# Calculated effective hole mass, density and effective electron mass of crystals that contain molybdenum

For 10 crystals that contain molybdenum, effective hole mass, density and effective electron mass were calculated with PBEsol using VASP 6.6.1. The results are given below.

| crystal | hole mass (mₑ) | density (g/cm³) | electron mass (mₑ) |
|---|---|---|---|
| HfAg2MoO6 (R-3) | 1.664 | 8.14 | 0.5 |
| WMo3O12 (P1) | 2.676 | 5.12 | 0.8 |
| BaMoSe4 (I4_1/a) | 0.794 | 4.95 | 1.1 |
| Mg2TaMoO6 (R3) | 1.528 | 6.38 | 1.4 |
| MgMoO4 (I4_1/amd) | 3.774 | 4.09 | 1.5 |
| CaHfMoO6 (P312) | 4.365 | 5.75 | 1.7 |
| TiMn2MoO7 (Cm) | 1.121 | 4.22 | 1.8 |
| BaMo2Se2O11 (Cmc2_1) | 3.734 | 4.49 | 2.1 |
| SrMoO4 (I4_1/a) | 2.442 | 4.75 | 2.3 |
| Li12WMoN8 (P-4m2) | 1.408 | 3.68 | 2.7 |

No clear relation between density and effective hole mass is seen in this table. The effective hole mass ranges from 0.794 mₑ for BaMoSe4 to 4.365 mₑ for CaHfMoO6.